# Table of volume per atom, density and density of states near the Fermi level for crystals that contain nickel

This table gives volume per atom, density and density of states near the Fermi level for 20 crystals that contain nickel. None of these values are measured. They come from rev-vdW-DF2 calculations carried out in CP2K 2026.2. No calculation was needed for the mean atomic mass, since it follows from the formula.

\begin{tabular}{lrrrr}
\hline
crystal & mean atomic mass (u) & volume per atom (Å³) & density (g/cm³) & DOS within 0.2 eV of the Fermi level (states/eV per atom) \\
\hline
NiHg4 (Im-3m) & 172 & 23.130 & 12.36 & 0.25 \\
NiRu3 (Pmm2) & 90 & 13.009 & 11.55 & 1.04 \\
NiRu3 (Pmmm) & 90 & 13.064 & 11.50 & 1.25 \\
CoNiPt2Si2 (R3m) & 94 & 13.854 & 11.27 & 0.34 \\
NiCuRu (Imm2) & 74 & 12.213 & 10.12 & 1.55 \\
NiPtSi2 (P4mm) & 77 & 13.366 & 9.63 & 0.27 \\
Ni5PdSn2 (Pmm2) & 80 & 13.757 & 9.62 & 0.67 \\
CoNiPt2Si4 (Pm) & 78 & 13.597 & 9.47 & 0.30 \\
InNi3N (Pm-3m) & 61 & 11.551 & 8.77 & 0.42 \\
NiPdGe2 (P2\_1/m) & 78 & 15.351 & 8.39 & 0.36 \\
NiSb2 (Pnnm) & 101 & 22.144 & 7.55 & 0.45 \\
NiTe2 (CdI2 type) & 105 & 23.744 & 7.32 & 0.59 \\
Ni2SiGe (Heusler) & 55 & 12.449 & 7.27 & 0.45 \\
Ni2SiGe (Pmc2\_1) & 55 & 12.971 & 6.98 & 0.30 \\
NiAs2 (Pnnm) & 70 & 16.803 & 6.87 & 0.42 \\
TiNi (P2\_1/m) & 53 & 13.590 & 6.51 & 0.67 \\
La2CoNi (R3m) & 99 & 25.376 & 6.47 & 1.10 \\
Al5Ni3CuRu (P4mm) & 48 & 12.592 & 6.27 & 0.33 \\
AlNi (CsCl type) & 43 & 11.978 & 5.94 & 0.41 \\
Al2Ni (CdI2 type) & 38 & 13.784 & 4.52 & 0.42 \\
\hline
\end{tabular}

In this table there is no clear relation between the mean atomic mass and the density of states near the Fermi level.